**The density of states near the Fermi level and mean nearest-neighbour distance of crystals that contain germanium, calculated**

The table gives density of states near the Fermi level and mean nearest-neighbour distance for 12 crystals that contain germanium, calculated with r2SCAN in GPAW 26.7.0.

| crystal | structure | DOS within 0.2 eV of the Fermi level (states/eV per atom) | mean nearest-neighbour distance (Å) |
|---|---|---|---|
| GeSn3Pb4 | P-43m | 0.2 | 2.829 |
| Li2CdGe | Heusler | 0.3 | 2.770 |
| NiIr3Si3Ge | Pm | 0.2 | 2.400 |
| Ge4SnC | P3m1 | 0.1 | 2.271 |
| GeSe2 | rutile | 0.3 | 2.514 |
| CoPd3Si2Ge2 | Pm | 0.3 | 2.397 |
| GeSn7 | P-43m | 0.1 | 2.746 |
| Zn3Ni3Ge2 | Pmm2 | 0.4 | 2.492 |
| PdPtGe2 | Pmc2_1 | 0.2 | 2.487 |
| GeSnC | P3m1 | 0.4 | 2.212 |
| GeSn2 | fluorite | 0.4 | 2.991 |
| Cu2GeSnP4 | I-4 | 0.5 | 2.305 |

In this set, the density of states near the Fermi level does not follow the mean nearest-neighbour distance in any clear way. The mean nearest-neighbour distance ranges from 2.212 Å for GeSnC to 2.991 Å for GeSn2.